# Computed volume per atom, formation energy and density of crystals that contain phosphorus

Listed here are 8 crystals that contain phosphorus together with their volume per atom, formation energy and density. The calculations used PET-MAD-S 1.6 as implemented in UPET.

```
crystal            volume per atom (Å³)  formation energy (eV/atom)  density (g/cm³)
Pb6As3P (R-3m)                     33.2                      0.1919             7.49
Ca6As3P (R-3m)                     31.8                     -1.0852             2.59
Ba2Ag2BiP (P-6m2)                  29.8                     -0.8087             6.79
Na9SbP2 (Immm)                     22.4                     -0.4582             2.41
LiZnPS4 (I-4)                      21.4                     -0.8294             2.56
Al3AsP2 (Cm)                       21.3                     -0.6909             2.83
AlGa2AsP2 (Imm2)                   21.1                     -0.5520             3.97
ZrVP (Pnma)                        15.4                     -1.2256             6.24
```

Across these crystals, knowing the volume per atom says little about the density. Dividing the mean atomic mass in u by the volume per atom in Å³ and multiplying by 1.6605 gives the density in g/cm³. The density is highest for Pb6As3P and lowest for Na9SbP2, at 7.49 g/cm³ and 2.41 g/cm³ respectively.